## Density and volume per atom computed for crystals that contain rhodium

The density and volume per atom given here for 17 crystals that contain rhodium are results of SevenNet-l3i5 calculations carried out with SevenNet. Unlike the other values, the mean atomic mass is obtained from the formula alone.

```
crystal	density (g/cm³)	volume per atom (Å³)	mean atomic mass (u)
Rh3Pb2Se2 (R-3m)	10.1	20.7	125.87
RhGe (zinc blende)	7.3	20.1	87.77
AgRh (P4/nmm)	10.7	16.3	105.39
Rh2Sn (Pnma)	11.0	16.3	108.18
Pt2Rh (CdI2 type)	17.7	15.4	164.36
CeRh3B (Pm-3m)	10.0	15.3	91.93
Pd3Rh5Mo (Imm2)	11.6	14.8	103.31
LuRh3B (Pm-3m)	11.3	14.6	98.90
Rh3W (P6_3/mmc)	14.1	14.5	123.14
Al2RhRu (P4/mmm)	8.0	13.4	64.49
AlCuRh2 (P4/mmm)	9.2	13.4	74.09
Ta4Co6CuRh (Cm)	13.0	13.2	103.65
Co2RhIr (P3m1)	13.4	12.8	103.25
CoRh (Fd-3m)	10.7	12.6	80.92
Al4CoNi2Rh (Pmmm)	6.4	12.5	48.39
CoRh (R-3m)	10.7	12.5	80.92
MnRh2O4 (spinel)	6.4	12.0	46.39
```

- The volume per atom ranges from 12.0 Å³ for MnRh2O4 to 20.7 Å³ for Rh3Pb2Se2.
- A tendency is seen for the mean atomic mass to be higher in crystals whose volume per atom is larger.
- RhGe does not follow this tendency. Compared with Rh3W, it has the larger volume per atom (20.1 Å³ against 14.5 Å³), but the lower mean atomic mass (87.77 u against 123.14 u).
- The volume per atom of Pt2Rh (15.4 Å³) is close to that of CeRh3B (15.3 Å³), while the mean atomic mass differs markedly: 164.36 u against 91.93 u.